**Calculated band gaps of crystals of space group I-4**

This table holds calculated band gaps for 7 crystals of space group I-4. The calculations were done in CP2K 2026.2 at the PBE+D3 level. Before these calculations, all structures were relaxed with PBE. Unlike the other columns, the mean atomic mass is taken from the formula, not from the calculations.

```
crystal,mean atomic mass (u),band gap (eV)
Cd4SiGeO8,48.5,1.4
Al2CdTe4,96.7,1.8
Si5GeN8,23.2,3.6
SnCO4,32.5,2.7
SiGeSn2O8,38.8,1.3
Cu2HgSnS4,71.8,0.0
Zn4SiGeO8,35.0,2.2
```

- Of the crystals in the table, Si5GeN8 has the largest band gap (3.6 eV) and Cu2HgSnS4 the smallest (0.0 eV).
- Crystals with a larger band gap mostly have a lower mean atomic mass.
- The tendency does not hold for Al2CdTe4 and SiGeSn2O8. With 1.8 eV against 1.3 eV, Al2CdTe4 has the larger band gap, but with 96.7 u against 38.8 u, its mean atomic mass is higher.